### Antimony-doped crystals: distance to the site's neighbours and substitution energy

Table of distance to the site's neighbours and substitution energy for 10 antimony-doped crystals. The calculations were done in UPET with PET-OMat-S+D3(BJ).

```
crystal,crystal structure,defect,mean distance to neighbours (Å),substitution energy (eV)
MgZnSiGeO6,R3,"Sb-doped, cell of 40 atoms",2.30,6.72
W2TeSe3,P3m1,"Sb-doped, cell of 24 atoms",2.77,0.72
SiO2,C2,"Sb-doped, cell of 24 atoms",2.01,5.82
TiSn3Se5S3,P3m1,"Sb-doped, cell of 36 atoms",2.69,0.87
In4Te2SeS,P3m1,"Sb-doped, cell of 32 atoms",2.81,1.45
Si3Ge3N8,Imm2,"Sb-doped, cell of 28 atoms",2.06,4.71
ZrO2,P4_2/nmc,"Sb-doped, cell of 24 atoms",2.09,7.23
SrTiO3,cubic perovskite,"Sb-doped, cell of 35 atoms",1.98,5.40
Al3Ga5Se4S4,P3m1,"Sb-doped, cell of 48 atoms",2.60,2.87
MoSeS,P-6m2,"Sb-doped, cell of 24 atoms",2.76,1.55
```

There is a general tendency for a larger distance to the site's neighbours to come with a lower substitution energy. Sb-doped ZrO2 and Sb-doped SrTiO3 don't fit this. The distance to the site's neighbours of Sb-doped ZrO2 is larger (2.09 Å vs. 1.98 Å), but its substitution energy of 7.23 eV is higher than the 5.40 eV of Sb-doped SrTiO3.

Same story for Sb-doped MgZnSiGeO6 versus Sb-doped Si3Ge3N8. The distance to the site's neighbours of Sb-doped MgZnSiGeO6 is larger, 2.30 Å compared with 2.06 Å, but its substitution energy is higher, at 6.72 eV against 4.71 eV for Sb-doped Si3Ge3N8. If we group the 5 crystals that contain selenium on their own, their distance to the site's neighbours averages 2.73 Å. The others average 2.09 Å.

The defect energies listed are for neutral defects, with the pure elements as the source and sink of atoms.